# Poisson's ratio, bulk modulus, formation energy and Young's modulus of crystals of space group Cm

Below, 9 crystals of space group Cm are compared by their Poisson's ratio, bulk modulus, formation energy and Young's modulus. Every entry is a calculated result, obtained with rVV10 in the unnamed code.

```
crystal	Poisson's ratio	bulk modulus (GPa)	formation energy (eV/atom)	Young's modulus (GPa)
BiSb2AsS6	0.3276	25	-0.3234	25.5
Ge7SnSe8	0.2806	29	-0.2884	37.7
Bi2Te2Se	0.2937	32	-0.2499	39.2
Ga4Te3S	0.2545	27	-0.4031	39.7
Bi2TeSe2	0.2987	34	-0.3149	41.0
Sc3BiTe2Se4	0.2616	34	-1.1989	49.2
Sb4TeSe5	0.2547	37	-0.2370	54.9
W2Te3S	0.2192	42	-0.1728	71.2
W4Te3S5	0.2338	49	-0.5274	78.8
```

The formation energy ranges from -1.1989 eV/atom for Sc3BiTe2Se4 to -0.1728 eV/atom for W2Te3S. Knowing the formation energy of a crystal in this table says little about its bulk modulus.